The band gap and electron affinity shown here for 9 sheets that contain sulfur were obtained by calculation, with PBEsol as the method and GPAW 26.7.0 as the program. For the structures themselves we relied on a previous relaxation with r2SCAN+D3(BJ).

```
crystal             form  band gap (eV)  electron affinity (eV)
HfTiS4          2 layers           0.31                   5.780
Hf2SnS6     single layer           1.04                   5.534
TiSn2S6         2 layers           0.48                   5.936
HfS2            3 layers           1.06                   5.330
HfS3        single layer           0.99                   4.919
Pt2SnSe4S2      2 layers           1.26                   4.517
InS             2 layers           1.34                   4.758
HfSeS           5 layers           0.51                   5.243
WMoSe3S         2 layers           1.14                   3.767
```

The electron affinity and the band gap tend to run against each other. Where the electron affinity is larger, the band gap is mostly smaller. One exception is Hf2SnS6 compared with HfSeS. Although the electron affinity of Hf2SnS6 is larger, at 5.534 eV against 5.243 eV, its band gap of 1.04 eV is larger than the 0.51 eV of HfSeS. Of all the crystals listed, InS has the largest band gap (1.34 eV) and HfTiS4 the smallest (0.31 eV).